## Substitution energy and change in volume per atom across phosphorus-doped crystals

The table lists the substitution energy and change in volume per atom of 15 phosphorus-doped crystals, which we calculate with SevenNet-0 in SevenNet 0.13.0.

```
crystal	crystal structure	defect	substitution energy (eV)	change in volume (%)
Ca4SiGe	P4/mmm	P-doped, cell of 24 atoms	-1.147	-1.511
Si9Ge	Imm2	P-doped, cell of 30 atoms	-0.293	-0.446
Si3Ge	P3m1	P-doped, cell of 64 atoms	-0.291	-0.204
Ge	diamond	P-doped, cell of 32 atoms	-0.026	-0.691
TaNbC2	Pmm2	P-doped, cell of 32 atoms	0.249	2.896
MoN	P6_3/mmc	P-doped, cell of 32 atoms	0.798	2.787
SiC	P6_3mc	P-doped, cell of 48 atoms	0.949	-0.140
Ca6Pb2SeN	Fm-3m	P-doped, cell of 40 atoms	1.142	-0.119
ZnS	zinc blende	P-doped, cell of 32 atoms	1.671	0.399
Cu2O	P4_2/nnm	P-doped, +0.8% biaxial strain in the (001) plane, cell of 24 atoms	1.829	4.173
IrO2	P4_2/mnm	P-doped, cell of 24 atoms	3.398	2.884
MgZnCdO3	P3m1	P-doped, cell of 24 atoms	3.703	4.238
ScInSiGeO7	P1	P-doped, cell of 33 atoms	4.679	3.193
Ba2ScTaO6	Amm2	P-doped, cell of 30 atoms	5.817	4.390
Hf3Ti3N4O6	Amm2	P-doped, cell of 48 atoms	6.248	1.493
```

The substitution energy mostly increases along with the change in volume per atom: a larger change in volume per atom usually comes with a higher substitution energy. The tendency does not hold for P-doped Cu2O and P-doped Hf3Ti3N4O6. With a change in volume per atom of 4.173 %, P-doped Cu2O exceeds P-doped Hf3Ti3N4O6 (1.493 %) in this respect, but its substitution energy of 1.829 eV is lower than that of P-doped Hf3Ti3N4O6, which is 6.248 eV. The mean change in volume per atom is 3.395 % among the 6 crystals that contain oxygen and 0.330 % among the others.